For 19 crystals that contain lithium, the table gives the minimum direct gaps as calculated with LDA using GPAW. The crystal structures were relaxed with PBEsol beforehand. Unlike the other columns, the mean atomic mass follows directly from the formula.

| crystal | minimum direct gap (eV) | mean atomic mass (u) |
|---|---|---|
| KLiNb2O6 (R3) | 2.7 | 33 |
| LiMgF3 (cubic perovskite) | 6.2 | 18 |
| CaLi2GeO4 (I-42m) | 4.4 | 24 |
| LiInO2 (I4_1/amd) | 2.6 | 38 |
| Li4BrCl3 (C2/m) | 5.4 | 27 |
| LiPbBr3 (cubic perovskite) | 1.3 | 91 |
| NaLiTaNbO6 (R3) | 4.2 | 40 |
| Li4VInO6 (Cm) | 2.6 | 24 |
| LiMgN (Pnma) | 2.3 | 15 |
| Rb2LiRhBr6 (P-3m1) | 1.4 | 76 |
| Li2PbO3 (Cmc2_1) | 1.1 | 45 |
| LiClO4 (P4_2/nmc) | 5.4 | 18 |
| LiInSe2 (R-3m) | 0.9 | 70 |
| Li4GeO4 (P-1) | 4.2 | 18 |
| CsLiNb2O6 (R32) | 1.5 | 42 |
| LiNO3 (R-3c) | 3.3 | 14 |
| Rb2LiRhCl6 (P-3m1) | 1.6 | 49 |
| KLiTa2O6 (Cmmm) | 2.3 | 50 |
| LiInO2 (P4_12_12) | 1.7 | 38 |

The mean atomic mass mostly falls as the minimum direct gap rises across the table. Compared with LiMgN, Li4BrCl3 has the larger minimum direct gap (5.4 eV against 2.3 eV) and still the higher mean atomic mass (27 u against 15 u). A further exception: NaLiTaNbO6 has a larger minimum direct gap than Li4VInO6 (4.2 eV against 2.6 eV), while the mean atomic mass of NaLiTaNbO6 (40 u) is higher than that of Li4VInO6 (24 u). Averaged over the 3 crystals that contain chlorine, the minimum direct gap is 4.1 eV, against 2.7 eV for the rest. At 6.2 eV, the minimum direct gap of LiMgF3 is the largest in the table. That of LiInSe2, at 0.9 eV, is the smallest.